This table gives calculated bulk modulus, Young's modulus and lattice parameter a for 9 crystals of space group P422. The calculations used MACE-MPA-0 and were run in MACE 0.3.16.

```json
[
  {"crystal": "HfWTe8", "bulk modulus (GPa)": 36, "Young's modulus (GPa)": 58, "a (Å)": 6.65},
  {"crystal": "ZrWTe8", "bulk modulus (GPa)": 38, "Young's modulus (GPa)": 63, "a (Å)": 6.64},
  {"crystal": "TaNbTe8", "bulk modulus (GPa)": 42, "Young's modulus (GPa)": 64, "a (Å)": 6.67},
  {"crystal": "HfWSe8", "bulk modulus (GPa)": 43, "Young's modulus (GPa)": 73, "a (Å)": 6.05},
  {"crystal": "TaNbSe8", "bulk modulus (GPa)": 51, "Young's modulus (GPa)": 80, "a (Å)": 6.05},
  {"crystal": "HfWS8", "bulk modulus (GPa)": 52, "Young's modulus (GPa)": 94, "a (Å)": 5.57},
  {"crystal": "TaNbS8", "bulk modulus (GPa)": 54, "Young's modulus (GPa)": 90, "a (Å)": 5.57},
  {"crystal": "Ta8B3C", "bulk modulus (GPa)": 262, "Young's modulus (GPa)": 319, "a (Å)": 5.70},
  {"crystal": "CoNiW8Si2", "bulk modulus (GPa)": 319, "Young's modulus (GPa)": 321, "a (Å)": 5.93}
]
```

Going down the group, the lattice parameter a rises at each step: HfWS8 5.57 Å, HfWSe8 6.05 Å, HfWTe8 6.65 Å. Where the bulk modulus is higher, the lattice parameter a is usually smaller. CoNiW8Si2 and HfWS8 are an exception. CoNiW8Si2 has a higher bulk modulus than HfWS8 (319 GPa and 52 GPa), but a larger lattice parameter a (5.93 Å and 5.57 Å).